**Calculated Fermi velocity and density of states near the Fermi level of crystals that contain carbon**

Calculations with LDA in VASP gave the Fermi velocity and density of states near the Fermi level shown here. The table contains 12 crystals that contain carbon. Atomic positions and cells were relaxed beforehand with PBEsol. Unlike the other columns, the mean atomic mass is fixed by the formula.

| crystal | structure | mean atomic mass (u) | mean Fermi velocity (×10⁵ m/s) | DOS within 0.2 eV of the Fermi level (states/eV per atom) |
|---|---|---|---|---|
| TiC | rock salt | 29.9 | 5.549 | 0.15 |
| TiCrC2 | R-3m | 31.0 | 2.823 | 0.50 |
| TiVSiC | R3m | 34.7 | 2.813 | 0.80 |
| V2C | CdI2 type | 38.0 | 2.104 | 0.59 |
| ZrCrCN | P4/mmm | 42.3 | 3.347 | 0.66 |
| ScTaC2 | R-3m | 62.5 | 5.779 | 0.15 |
| HfTiCN | R3m | 63.1 | 6.620 | 0.30 |
| In2CO | R-3m | 64.4 | 5.037 | 0.20 |
| TiMoSnC | Pmm2 | 68.6 | 2.291 | 1.09 |
| GeSnPbC | P3m1 | 102.6 | 3.870 | 0.25 |
| MoSnPbC | Pmm2 | 108.5 | 3.820 | 0.59 |
| Hf2C | R-3m | 123.0 | 3.941 | 0.52 |

In most cases, the crystal with the higher density of states near the Fermi level has the lower Fermi velocity. Some pairs break this pattern. TiVSiC and V2C form an exception. The density of states near the Fermi level of TiVSiC is 0.80 states/eV per atom, against 0.59 states/eV per atom for V2C. The Fermi velocity of TiVSiC is 2.813 ×10⁵ m/s, which is higher than the 2.104 ×10⁵ m/s of V2C. Calculations of this kind do not show whether all of these crystals can be made. Some of them exist only on paper.